## Band gaps of crystals of space group R3m

Here we list band gaps for 10 crystals of space group R3m. The calculations used GLLB-SC and were run in GPAW 26.7.0. The structures used here come from an earlier relaxation with LDA. Unlike the other values, the mean atomic mass does not come from the calculations. It is fixed by the formula.

```
crystal    band gap (eV)  mean atomic mass (u)
GaBP2              0.795                  35.6
GaAlSb2            0.895                  85.1
B2SbAs             1.005                  54.6
InCuPI             1.657                  84.1
Al2CS              1.987                  24.5
ZnSiN2             2.014                  30.4
AlInAsP            2.413                  61.9
BaTiO3             4.199                  46.6
ZrSnPb2O6          5.160                  72.0
Si3SnO8            6.715                  27.6
```

The largest band gap belongs to Si3SnO8 (6.715 eV). The smallest band gap belongs to GaBP2 (0.795 eV). The mean atomic mass does not follow the band gap in any clear way in these data. 3 crystals in the table contain oxygen. Their mean band gap is 5.358 eV, against 1.538 eV for the rest.